The table below lists the substitution energy, density of states near the Fermi level and change in volume per atom of 9 lead-doped crystals that contain silver, all calculated with PBEsol in VASP.

```
crystal	crystal structure	defect	substitution energy (eV)	DOS within 0.4 eV of the Fermi level (states/eV per atom)	change in volume (%)
Li2AlAg	F-43m	Pb-doped, cell of 32 atoms	-0.12	0.325	2.510
AlCoAg	P3m1	Pb-doped, cell of 27 atoms	0.55	0.781	3.109
InAg3	Cu3Au type	Pb-doped, cell of 32 atoms	0.72	0.325	1.251
Ag2O	CdI2 type	Pb-doped, cell of 27 atoms	-1.84	0.479	2.723
Al3Ag	Cmmm	Pb-doped, cell of 32 atoms	1.16	0.350	2.770
InAgAu	half-Heusler	Pb-doped, cell of 24 atoms	0.42	0.367	0.874
AlAgTe2	P3m1	Pb-doped, cell of 36 atoms	0.53	0.212	2.321
Zr2Ag	I4/mmm	Pb-doped, cell of 27 atoms	0.13	0.865	1.403
La2CuAgSi2	P-6m2	Pb-doped, cell of 24 atoms	0.15	0.637	1.913
```

The table spans change in volume per atom values from 0.874 % for Pb-doped InAgAu up to 3.109 % for Pb-doped AlCoAg. There is no obvious link between change in volume per atom and density of states near the Fermi level among these crystals. The 4 crystals that contain aluminium have a mean change in volume per atom of 2.678 %. The rest average 1.633 %. The defects here carry no charge. Energies are given for atoms exchanged with the pure elements.